Results for crystals of space group R-3m that contain ruthenium: formation energy, density of states near the Fermi level and mean nearest-neighbour distance

Using the unnamed code at the r2SCAN level, I obtained the formation energy, density of states near the Fermi level and mean nearest-neighbour distance of 7 crystals of space group R-3m that contain ruthenium, as listed below. I did not calculate the mean atomic mass. It is fixed by the chemical formula alone.

| crystal | formation energy (eV/atom) | DOS within 0.2 eV of the Fermi level (states/eV per atom) | mean nearest-neighbour distance (Å) | mean atomic mass (u) |
|---|---|---|---|---|
| Pt3Ru2 | -0.011 | 1.003 | 2.667 | 157.5 |
| IrRu | -0.009 | 0.875 | 2.695 | 146.6 |
| V2Ir3Ru3 | -0.345 | 0.764 | 2.679 | 122.7 |
| NiRu | 0.195 | 1.184 | 2.565 | 79.9 |
| TiNbAl2Ru4 | -0.802 | 0.534 | 2.623 | 74.9 |
| Al2Cu3Ru3 | -0.117 | 0.666 | 2.467 | 68.5 |
| PdRuO2 | -0.692 | 0.801 | 2.023 | 59.9 |

Crystals with a higher formation energy mostly have a higher density of states near the Fermi level as well. One counterexample is Al2Cu3Ru3 compared with PdRuO2. Its formation energy is higher (-0.117 eV/atom versus -0.692 eV/atom), while its density of states near the Fermi level is lower (0.666 states/eV per atom versus 0.801 states/eV per atom). In this table NiRu has the highest density of states near the Fermi level, 1.184 states/eV per atom, and TiNbAl2Ru4 the lowest, 0.534 states/eV per atom.